## Crystals that contain lanthanum: formation energy and minimum direct gap

For 11 crystals that contain lanthanum, the formation energy and minimum direct gap were calculated in VASP at the r2SCAN level and are listed in the table. Mean atomic masses come directly from the formulas, not from the calculations.

```
crystal     structure  formation energy (eV/atom)  mean atomic mass (u)  minimum direct gap (eV)
LaYAl2O6        I-42m                       -3.66                  37.8                     4.18
LaTaO4           P2/c                       -3.56                  64.0                     4.66
NaLaHfTiO6      F-43m                       -3.43                  48.4                     2.91
LaLuMgO4         I4mm                       -3.42                  57.5                     3.47
LiLaV2O7        I-4m2                       -2.87                  32.7                     0.83
Cs2NaLaCl6     P4/mmm                       -2.42                  64.0                     4.26
LaCuSeO        P4/nmm                       -2.26                  74.4                     1.87
LaMnSbO        P4/nmm                       -2.06                  82.9                     1.05
La2HfSe2N2      P-6m2                       -1.53                  91.8                     0.27
LaTlTe2          R-3m                       -1.36                 149.6                     2.08
LaAuTe2          Pnnm                       -1.15                 147.8                     1.81
```

LaAuTe2 has the highest formation energy, at -1.15 eV/atom. LaYAl2O6 has the lowest, at -3.66 eV/atom. The formation energy and the mean atomic mass tend to rise together: where the formation energy is higher, the mean atomic mass is usually higher. Compare LiLaV2O7 and LaTaO4: the formation energy of LiLaV2O7 is higher (-2.87 eV/atom against -3.56 eV/atom), while its mean atomic mass of 32.7 u is lower than the 64.0 u of LaTaO4.

Calculations of this kind do not show whether all of these crystals can be made. Some exist only on paper.